We calculated the volume per atom and formation energy of 8 crystals that contain barium with SevenNet-l3i5. The calculations used SevenNet 0.13.0. The table gives the results. The mean atomic mass is not a calculated result. It follows from the formula.

| crystal | structure | mean atomic mass (u) | volume per atom (Å³) | formation energy (eV/atom) |
|---|---|---|---|---|
| BaCu2As2 | I4/mmm | 82.9 | 20.96 | -0.52 |
| Ba2NbBiO6 | I4/m | 67.3 | 16.32 | -2.43 |
| BaMgHfTiO6 | Pmmm | 48.4 | 13.20 | -2.87 |
| Ba3Zr2S7 | I4/mmm | 68.2 | 27.38 | -1.87 |
| Ba4Sb2O | I4/mmm | 115.5 | 37.52 | -1.53 |
| BaPbO3 | Imma | 78.5 | 16.53 | -1.70 |
| BaSrZr2O6 | R3m | 50.3 | 15.15 | -3.21 |
| Ba2LaRuO6 | R-3 | 61.1 | 16.14 | -2.37 |

A trend links the two properties. When the mean atomic mass is higher, the formation energy is usually higher as well. An exception is Ba2NbBiO6. Its mean atomic mass of 67.3 u is higher than the 61.1 u of Ba2LaRuO6. Its formation energy of -2.43 eV/atom is lower than the -2.37 eV/atom of Ba2LaRuO6. BaCu2As2 has the highest formation energy, -0.52 eV/atom. BaSrZr2O6 has the lowest formation energy, -3.21 eV/atom.